The table lists the elastic constant C12, formation energy and density of 7 crystals that contain iodine. All values were calculated with PET-OMAD-S in UPET.

```
crystal     structure  C12 (GPa)  formation energy (eV/atom)  density (g/cm³)
Ca4SiIBr3       P-43m      16.80                     −1.2265            2.786
Li4AsI         I4/mmm      16.25                     −0.5822            2.899
Cs2YAgI6       P4/mmm       7.98                     −1.3334            4.715
CsCdIBr2       P4/mmm      16.58                     −1.2543            4.969
Cs2InAgI6      P4/mmm      10.81                     −0.9788            5.147
Hg2AsI            R3m      34.80                     −0.1104            7.542
Tl2Pt4P3I3       P3m1      37.91                     −0.2636           10.093
```

The elastic constant C12 is highest for Tl2Pt4P3I3, with 37.91 GPa. It is lowest for Cs2YAgI6, with 7.98 GPa. Crystals with a higher elastic constant C12 mostly have a higher formation energy as well. The tendency has exceptions. Ca4SiIBr3 has a higher elastic constant C12 than Li4AsI, at 16.80 GPa against 16.25 GPa. Yet its formation energy is lower, at −1.2265 eV/atom against −0.5822 eV/atom.

Not every crystal here is known to be makeable. Some of them exist only as calculations.